For 9 crystals that contain lead, the band gap and formation energy given here were computed with PBE, using Quantum ESPRESSO. Calculated band gaps from PBE usually come out smaller than the measured values.

| crystal | structure | band gap (eV) | formation energy (eV/atom) |
|---|---|---|---|
| CaHfTiPbO6 | P-42c | 2.592 | −2.8053 |
| Ba2SnPbO6 | I4/m | 0.232 | −1.8690 |
| CdHgPbSe3 | P-6 | 0.000 | −0.1048 |
| SiSn2Pb | P3m1 | 0.000 | 0.2453 |
| Sn3PbS4 | R-3m | 0.000 | −0.4507 |
| SnPb | R-3m | 0.000 | 0.0405 |
| GeSn4Pb3 | Pm | 0.000 | 0.1545 |
| CuPbSO | Pmmm | 0.000 | −0.3094 |
| Y3Ag3SiPb2 | P-62m | 0.000 | −0.4494 |

On the whole, the formation energy runs against the band gap. Where the band gap is larger, the formation energy is usually lower. Taking only the 3 crystals that contain oxygen, the formation energy averages −1.6612 eV/atom, whereas the others average −0.0941 eV/atom.